Using GPAW 26.7.0 with PBEsol, we computed the change in volume per atom, distance to the site's neighbours and maximum gap near the Fermi level of 8 point defects in crystals that contain sulfur. The results are listed in the table.

| crystal | crystal structure | defect | change in volume (%) | mean distance to neighbours (Å) | max. gap near the Fermi level (eV) |
|---|---|---|---|---|---|
| LuSF | R-3m | 12.5% Zr | -1.63 | 2.5953 | 1.6 |
| GaCuS2 | I-42d | Si-doped, cell of 32 atoms | 0.20 | 2.2864 | 0.6 |
| GeSeS | I2_12_12_1 | Si-doped, cell of 36 atoms | -0.44 | 2.2154 | 1.6 |
| Zn6SeS5 | P3m1 | 20% As | 1.84 | 2.4480 | 0.3 |
| ZnS | P6_3mc | 16.7% Ga | 4.07 | 2.4718 | 1.0 |
| In2CdS4 | Ama2 | Ge-doped, cell of 28 atoms | -0.28 | 2.3916 | 0.6 |
| ZnCdSeS | Pmm2 | Ag-doped, cell of 32 atoms | -0.79 | 2.5203 | 0.8 |
| Sc2CdS4 | spinel | Cu-doped, cell of 28 atoms | -2.70 | 2.3228 | 0.6 |

LuSF with 12.5% Zr came out with the largest distance to the site's neighbours, 2.5953 Å, and Si-doped GeSeS with the smallest distance to the site's neighbours, 2.2154 Å. Within this set of crystals, maximum gap near the Fermi level and distance to the site's neighbours showed no clear connection. The 3 crystals that contain zinc had a mean distance to the site's neighbours of 2.4800 Å, while the mean for the remaining crystals was 2.3623 Å.